**Table of films with (11-20) faces that contain aluminium with their mean nearest-neighbour distance and surface energy**

I calculated the mean nearest-neighbour distance and surface energy for 7 films with (11-20) faces that contain aluminium with PET-MAD-S 1.6, using UPET 0.3.1, and put the results in the table below.

<table>
<tr><th>crystal</th><th>crystal structure</th><th>film</th><th>mean nearest-neighbour distance (Å)</th><th>surface energy (J/m²)</th></tr>
<tr><td>AlGaPN(11-20)</td><td>P3m1</td><td>5.2 Å</td><td>1.9774</td><td>0.7</td></tr>
<tr><td>YScAlN3(11-20)</td><td>P3m1</td><td>4.8 Å</td><td>2.0530</td><td>2.6</td></tr>
<tr><td>Al2AsP(11-20)</td><td>P3m1</td><td>7.9 Å</td><td>2.3538</td><td>0.8</td></tr>
<tr><td>AlIn4Sb3N2(11-20)</td><td>R3m</td><td>6.2 Å</td><td>2.3560</td><td>0.3</td></tr>
<tr><td>AlAs(11-20)</td><td>wurtzite</td><td>4.0 Å</td><td>2.3927</td><td>0.7</td></tr>
<tr><td>AlGa2In2As5(11-20)</td><td>R3m</td><td>6.3 Å</td><td>2.4960</td><td>0.7</td></tr>
<tr><td>Al(11-20)</td><td>hcp</td><td>11.4 Å</td><td>2.7552</td><td>1.1</td></tr>
</table>

I don't see any clear relation between the surface energy and the mean nearest-neighbour distance in this table. The surface energy ranges from 0.3 J/m² for AlIn4Sb3N2(11-20) up to 2.6 J/m² for YScAlN3(11-20).